**Density of states near the Fermi level, minimum optical phonon frequency, density and maximum zone-centre phonon frequency without LO shift of crystals of space group P3m1**

The following table covers 7 crystals of space group P3m1 and gives their density of states near the Fermi level, minimum optical phonon frequency, density and maximum zone-centre phonon frequency without LO shift as calculated with r2SCAN in the unnamed plane-wave code.

| crystal | DOS within 0.2 eV of the Fermi level (states/eV per atom) | min. optical phonon at Γ (cm⁻¹) | density (g/cm³) | max. phonon at Γ, no LO shift (cm⁻¹) |
|---|---|---|---|---|
| NbSi4C5 | 0.309 | 47.82 | 4.0 | 882.9 |
| Al4PN3 | 0.035 | 111.49 | 3.0 | 779.6 |
| ZrWC | 0.326 | 134.01 | 11.0 | 614.9 |
| TaVSi | 0.504 | 154.77 | 9.1 | 429.0 |
| ZnCuS2 | 0.465 | 73.09 | 4.4 | 326.7 |
| TiAgIrRu | 1.327 | -83.12 | 12.3 | 219.1 |
| CuPdSnSb | 0.347 | 103.12 | 8.7 | 216.1 |

TiAgIrRu has the highest density in the table, at 12.3 g/cm³, and Al4PN3 the lowest, at 3.0 g/cm³. In general, where the density is higher, the density of states near the Fermi level is higher too. ZrWC and ZnCuS2 go the other way. ZrWC has the higher density, 11.0 g/cm³ against 4.4 g/cm³, and still its density of states near the Fermi level is lower, 0.326 states/eV per atom against 0.465 states/eV per atom. A negative frequency in the phonon table stands for an imaginary frequency. An imaginary mode means the structure is not stable in this form.